For 10 point defects in crystals that contain molybdenum, this entry gives change in volume per atom and distance to the site's neighbours as obtained from rev-vdW-DF2 calculations in VASP 6.6.1.

| crystal | crystal structure | defect | change in volume (%) | mean distance to neighbours (Å) |
|---|---|---|---|---|
| MoO3 | P2_1/m | 16.7% N | 1.8 | 1.833 |
| Mo4Se7S | R3m | N-doped, cell of 24 atoms | -2.1 | 1.997 |
| WMoSe2S2 | P-6m2 | P-doped, cell of 24 atoms | -0.9 | 2.435 |
| WMoTe2Se2 | P-6m2 | 25% P | -2.3 | 2.440 |
| Mo4Te5S3 | P3m1 | P-doped, cell of 36 atoms | -1.7 | 2.457 |
| W2Mo2Te3Se5 | P3m1 | Cl-doped, cell of 36 atoms | -0.3 | 2.556 |
| TiMoTe2S2 | P-6m2 | Br-doped, cell of 24 atoms | 2.5 | 2.661 |
| Mo4Te5Se3 | Pm | 12.5% Al | 3.0 | 2.680 |
| WMoTeSe3 | P3m1 | 16.7% I | 2.9 | 2.856 |
| MoTe2 | P6_3/mmc | 12.5% In | 3.9 | 2.959 |

- In this set the distance to the site's neighbours is largest for MoTe2 with 12.5% In (2.959 Å) and smallest for MoO3 with 16.7% N (1.833 Å).
- The change in volume per atom and the distance to the site's neighbours mostly rise together in this table.
- Against the trend, MoO3 with 16.7% N combines a larger change in volume per atom than WMoTe2Se2 with 25% P (1.8 % versus -2.3 %) with a smaller distance to the site's neighbours (1.833 Å versus 2.440 Å).
- Among the 7 crystals that contain tellurium, the distance to the site's neighbours averages 2.658 Å. The remaining crystals average 2.088 Å.